We calculated the mean nearest-neighbour distance, longitudinal speed of sound and Debye temperature of 11 crystals that contain chlorine with PBE, running the calculations in GPAW. The table gathers the results.

\begin{tabular}{lrrr}
\hline
crystal & mean nearest-neighbour distance (Å) & longitudinal speed of sound (km/s) & elastic Debye temperature (K) \\
\hline
ZnCl2 (I-42d) & 2.298 & 2.3 & 152.20 \\
Mg4PCl5 (P-62m) & 2.507 & 5.0 & 279.78 \\
Cs2SnCl6 (Fm-3m) & 2.768 & 2.1 & 120.71 \\
NaCl (rock salt) & 2.839 & 4.5 & 304.12 \\
Na4BrCl3 (Pm-3m) & 2.889 & 4.1 & 270.66 \\
SrCl2 (fluorite) & 3.052 & 4.1 & 226.98 \\
PbCl2 (fluorite) & 3.055 & 3.2 & 158.31 \\
K6BrCl5 (P2/m) & 3.183 & 3.7 & 217.09 \\
BaCl2 (fluorite) & 3.198 & 3.6 & 191.44 \\
KCl (CsCl type) & 3.306 & 3.8 & 225.58 \\
RbCl (CsCl type) & 3.459 & 3.0 & 174.12 \\
\hline
\end{tabular}

Of all the crystals listed, Mg4PCl5 has the highest longitudinal speed of sound and Cs2SnCl6 the lowest longitudinal speed of sound, with 5.0 km/s and 2.1 km/s. Sort the rows by Debye temperature and the longitudinal speed of sound mostly climbs along with it, so a higher Debye temperature usually means a higher longitudinal speed of sound. Not every pair follows this rule. NaCl has a higher Debye temperature than Mg4PCl5 (304.12 K against 279.78 K), yet its longitudinal speed of sound is lower: 4.5 km/s against 5.0 km/s.